Crystals of space group Pmn2_1 that contain selenium: calculated minimum optical phonon frequency and longitudinal speed of sound

The table below summarises the minimum optical phonon frequency and longitudinal speed of sound of 6 crystals of space group Pmn2_1 that contain selenium. All values were obtained from PBEsol calculations performed in GPAW.

```
crystal  min. optical phonon at Γ (cm⁻¹)  longitudinal speed of sound (km/s)
FeTeSe                               124                                 5.5
GaInSeS                               44                                 3.5
OsTeSe                                99                                 5.0
RuTeSe                               110                                 5.3
GaInSe2                               41                                 3.3
CdPbSe2                               32                                 3.0
```

Without exception, the crystals fall in the same order whether sorted by minimum optical phonon frequency or by longitudinal speed of sound. A mean longitudinal speed of sound of 5.3 km/s is obtained for the 3 crystals that contain tellurium, as opposed to 3.3 km/s for the rest of the set.